Listed here are the density and lattice parameter a of 6 crystals with the Heusler structure that contain cadmium, as obtained from SCAN calculations run in VASP 6.6.1. The mean atomic mass is given by the formula of each crystal and was not computed.

\begin{tabular}{lrrr}
\hline
crystal & mean atomic mass (u) & density (g/cm³) & a (Å) \\
\hline
CdCo2Ge & 75.73 & 9.5 & 5.97 \\
LiCd2Pt & 106.71 & 10.6 & 6.45 \\
Mg2CdCu & 56.14 & 5.4 & 6.53 \\
Mg2CdAg & 67.22 & 6.0 & 6.69 \\
PrMg2Cd & 75.48 & 5.3 & 7.25 \\
Mg2CdAu & 89.50 & 8.2 & 6.61 \\
\hline
\end{tabular}

- The density ranges from 5.3 g/cm³ for PrMg2Cd to 10.6 g/cm³ for LiCd2Pt.
- Crystals with a higher density mostly have a higher mean atomic mass as well.
- The tendency does not hold for CdCo2Ge and Mg2CdAu. With 9.5 g/cm³ against 8.2 g/cm³, CdCo2Ge has the higher density, but with 75.73 u against 89.50 u, its mean atomic mass is lower.
- Although the atoms of Mg2CdAu are heavier than those of CdCo2Ge, Mg2CdAu is the less dense crystal. This is explained by the space its atoms occupy: the volume per atom is 18.0 Å³ for Mg2CdAu and 13.3 Å³ for CdCo2Ge. Since density is mean atomic mass over volume per atom, the larger volume outweighs the heavier atoms.
- The series Mg2CdCu 5.4 g/cm³, Mg2CdAg 6.0 g/cm³, Mg2CdAu 8.2 g/cm³ replaces one element by the next heavier member of its group each time. The density grows with every replacement.